# Films with (010) faces and their surface energy and mean nearest-neighbour distance

The table below lists 11 films with (010) faces with their surface energy and mean nearest-neighbour distance. All values were calculated with SevenNet-l3i5 in SevenNet 0.13.0.

<table>
<tr><th>crystal</th><th>crystal structure</th><th>film</th><th>surface energy (J/m²)</th><th>mean nearest-neighbour distance (Å)</th></tr>
<tr><td>InSn(010)</td><td>C2/m</td><td>9.9 Å</td><td>0.23</td><td>3.16</td></tr>
<tr><td>Ca3Au(010)</td><td>Pnma</td><td>14.6 Å</td><td>0.26</td><td>3.03</td></tr>
<tr><td>PdGe(010)</td><td>Pnma</td><td>3.6 Å</td><td>0.57</td><td>2.55</td></tr>
<tr><td>NiPdTe4(010)</td><td>C2/m</td><td>4.0 Å</td><td>0.26</td><td>2.51</td></tr>
<tr><td>Fe3CoNiPd(010)</td><td>Amm2</td><td>3.6 Å</td><td>1.60</td><td>2.37</td></tr>
<tr><td>Sc2BiN3(010)</td><td>Immm</td><td>7.2 Å</td><td>0.55</td><td>2.26</td></tr>
<tr><td>ZrHfN2(010)</td><td>C2/m</td><td>4.8 Å</td><td>2.18</td><td>2.14</td></tr>
<tr><td>Mg3ZnO4(010)</td><td>C2/m</td><td>6.0 Å</td><td>1.78</td><td>2.01</td></tr>
<tr><td>AlInO3(010)</td><td>Cc</td><td>6.1 Å</td><td>1.16</td><td>1.80</td></tr>
<tr><td>Sc2TiSiO7(010)</td><td>Cm</td><td>8.7 Å</td><td>1.18</td><td>1.79</td></tr>
<tr><td>SiO2(010)</td><td>Cc</td><td>8.8 Å</td><td>1.71</td><td>1.58</td></tr>
</table>

The highest surface energy in the table belongs to ZrHfN2(010) (2.18 J/m²). The lowest surface energy belongs to InSn(010) (0.23 J/m²). On the whole, a higher surface energy goes with a smaller mean nearest-neighbour distance in this table. Expect some exceptions. An example that breaks the pattern: ZrHfN2(010) (surface energy 2.18 J/m², mean nearest-neighbour distance 2.14 Å) and Sc2TiSiO7(010) (surface energy 1.18 J/m², mean nearest-neighbour distance 1.79 Å). Although the surface energy of ZrHfN2(010) is higher, its mean nearest-neighbour distance is larger. Likewise, Fe3CoNiPd(010) and AlInO3(010) do not follow the pattern. Although the surface energy of Fe3CoNiPd(010) (1.60 J/m²) is higher than that of AlInO3(010) (1.16 J/m²), the mean nearest-neighbour distance of Fe3CoNiPd(010) (2.37 Å) is larger than that of AlInO3(010) (1.80 Å). Crystals that contain oxygen (4 of them) have a mean surface energy of 1.46 J/m², whereas the other crystals average 0.81 J/m².